Table of crystals of three elements with Fermi velocity, volume per atom and density of states near the Fermi level

Below are 7 crystals of three elements with their Fermi velocity, volume per atom and density of states near the Fermi level. All values are calculated: GAM, run in VASP.

```
crystal	mean Fermi velocity (×10⁵ m/s)	volume per atom (Å³)	DOS within 0.2 eV of the Fermi level (states/eV per atom)
Al2NiAg (Heusler)	10.57	14.331	0.238
AlCuPd2 (I4/mmm)	7.33	14.293	0.388
CuRuMo2 (Cmmm)	4.30	14.376	0.708
Ta2CuRu (Cmmm)	4.23	15.606	0.752
Nb2CuRu (Cmmm)	4.03	15.683	0.879
Ti2CuRu (P4/mmm)	2.81	14.732	1.017
AlCuRu2 (Heusler)	3.32	13.358	1.346
```

Where the Fermi velocity is higher, the density of states near the Fermi level is mostly lower. AlCuRu2 and Ti2CuRu go against this. AlCuRu2 has the higher Fermi velocity (3.32 ×10⁵ m/s against 2.81 ×10⁵ m/s), yet its density of states near the Fermi level is higher: 1.346 states/eV per atom against 1.017 states/eV per atom.